# Lead-doped crystals that contain silicon and their calculated substitution energy, change in volume per atom and distance to the site's neighbours

Calculations with HSE06 in the unnamed plane-wave code have given us the substitution energy, change in volume per atom and distance to the site's neighbours of 7 lead-doped crystals that contain silicon, which are set out in the table below.

| crystal | crystal structure | defect | substitution energy (eV) | change in volume (%) | mean distance to neighbours (Å) |
|---|---|---|---|---|---|
| SiO2 | rutile | Pb-doped, cell of 48 atoms | 9.3 | 4.438 | 2.0317 |
| Ta2Si | I4/mcm | Pb-doped, cell of 24 atoms | 4.0 | 1.533 | 3.0695 |
| FeCo2Si | Heusler | Pb-doped, cell of 32 atoms | 3.4 | 3.478 | 2.5674 |
| In2Si2O7 | C2/m | Pb-doped, cell of 33 atoms | 2.7 | 1.864 | 2.3458 |
| BaCuSi2P3 | P2_1/m | Pb-doped, cell of 28 atoms | 1.8 | 3.758 | 2.6119 |
| Ag2SiTe3 | Cmc2_1 | Pb-doped, cell of 36 atoms | 0.9 | 1.871 | 3.1559 |
| Y5Si3 | P6_3/mcm | Pb-doped, cell of 32 atoms | 0.4 | 1.543 | 3.2788 |

Among these crystals, Pb-doped SiO2 has the highest substitution energy, at 9.3 eV, while Pb-doped Y5Si3 has the lowest, at 0.4 eV. The table suggests that a larger distance to the site's neighbours goes, more often than not, with a lower substitution energy. This tendency does not hold everywhere. Pb-doped Ta2Si has a larger distance to the site's neighbours than Pb-doped In2Si2O7 (3.0695 Å against 2.3458 Å), yet its substitution energy of 4.0 eV is higher than the 2.7 eV of Pb-doped In2Si2O7.

All defects considered here are neutral, with energies given for atoms exchanged with the pure elements.